For 6 crystals of space group F-43m, VASP calculations at the PBE level give the volume per atom, electronic permittivity and maximum zone-centre phonon frequency without LO shift shown below. The mean atomic mass is derived from the formula alone.

| crystal | volume per atom (Å³) | mean atomic mass (u) | electronic relative permittivity | max. phonon at Γ, no LO shift (cm⁻¹) |
|---|---|---|---|---|
| BaCaYPO6 | 12.56 | 39.33 | 4.276 | 777.2 |
| SrLaTlWO6 | 16.10 | 71.07 | 5.375 | 831.0 |
| BaHfMoO6 | 14.58 | 56.42 | 6.194 | 852.0 |
| CaHfMoO6 | 13.92 | 45.61 | 6.091 | 921.0 |
| TlClO4 | 19.65 | 50.64 | 2.513 | 993.6 |
| CaSO4 | 25.82 | 22.69 | 1.834 | 1057.8 |

Crystals with a larger volume per atom mostly have a higher maximum zone-centre phonon frequency without LO shift as well. Compare SrLaTlWO6 with CaHfMoO6. With 16.10 Å³, SrLaTlWO6 has the larger volume per atom (against 13.92 Å³), yet its maximum zone-centre phonon frequency without LO shift of 831.0 cm⁻¹ is lower than the 921.0 cm⁻¹ of CaHfMoO6. The largest volume per atom belongs to CaSO4 (25.82 Å³), the smallest to BaCaYPO6 (12.56 Å³). Such calculations say nothing about whether every one of these crystals can be made, and some have been described only on paper.